Calculations with WC in GPAW 26.7.0 gave the Fermi velocity and maximum atomic spin moment listed here for 11 crystals of space group P4/mmm.

\begin{tabular}{lrr}
\hline
crystal & mean Fermi velocity (×10⁵ m/s) & max. spin moment of an atom (μB) \\
\hline
FePt & 5.1 & 2.8 \\
FeNi & 4.5 & 2.5 \\
FeNiAu2 & 3.9 & 2.8 \\
FeAg & 3.7 & 2.7 \\
FeNiPt2 & 3.3 & 2.8 \\
NbCo2Pt & 3.0 & 0.5 \\
CoAg & 2.8 & 1.7 \\
NiAg & 2.4 & 0.3 \\
CaNiO2 & 2.4 & 0.3 \\
NbCo2Ni & 2.4 & 0.4 \\
CrFe3 & 2.1 & 2.4 \\
\hline
\end{tabular}

A larger maximum atomic spin moment tended to go with a higher Fermi velocity. FeNiPt2 and FeNi went against this. FeNiPt2 had the larger maximum atomic spin moment, 2.8 μB against 2.5 μB, but its Fermi velocity, 3.3 ×10⁵ m/s, was lower than the 4.5 ×10⁵ m/s of FeNi. Averaged over the 6 crystals that contain iron, the maximum atomic spin moment was 2.7 μB, compared with 0.6 μB for the others.